# Electron affinity, minimum direct gap and ionisation energy across films with (10-10) faces

Each row holds one of 7 films with (10-10) faces, with its electron affinity, minimum direct gap and ionisation energy as calculated by PW91 in SIESTA 5.4.2. We take the crystal structures from relaxations carried out with PBE.

```json
[
  {"crystal": "Sc2GaN3(10-10)", "crystal structure": "P-3m1", "film": "10.9 Å", "electron affinity (eV)": 3.0, "minimum direct gap (eV)": 1.3, "ionisation energy (eV)": 4.082},
  {"crystal": "Hf3As2S3(10-10)", "crystal structure": "P-62m", "film": "6.2 Å", "electron affinity (eV)": 3.2, "minimum direct gap (eV)": 0.3, "ionisation energy (eV)": 3.399},
  {"crystal": "AlGa5N6(10-10)", "crystal structure": "P31m", "film": "14.4 Å", "electron affinity (eV)": 3.9, "minimum direct gap (eV)": 2.0, "ionisation energy (eV)": 5.857},
  {"crystal": "Si(10-10)", "crystal structure": "R-3", "film": "8.9 Å, H-capped", "electron affinity (eV)": 4.0, "minimum direct gap (eV)": 1.2, "ionisation energy (eV)": 4.760},
  {"crystal": "CdTe(10-10)", "crystal structure": "wurtzite", "film": "12.1 Å", "electron affinity (eV)": 4.0, "minimum direct gap (eV)": 1.3, "ionisation energy (eV)": 5.282},
  {"crystal": "Li3Al2GaO6(10-10)", "crystal structure": "P31m", "film": "13.9 Å", "electron affinity (eV)": 4.2, "minimum direct gap (eV)": 1.7, "ionisation energy (eV)": 5.892},
  {"crystal": "TiTl2As2S6(10-10)", "crystal structure": "P-3", "film": "17.2 Å", "electron affinity (eV)": 4.3, "minimum direct gap (eV)": 1.1, "ionisation energy (eV)": 5.370}
]
```

The electron affinity ranges from 3.0 eV for Sc2GaN3(10-10) to 4.3 eV for TiTl2As2S6(10-10). The electron affinity and the ionisation energy tend to rise together: a larger electron affinity usually comes with a higher ionisation energy. Compare Si(10-10) with AlGa5N6(10-10): Si(10-10) has a larger electron affinity (4.0 eV against 3.9 eV), and still its ionisation energy is lower (4.760 eV against 5.857 eV).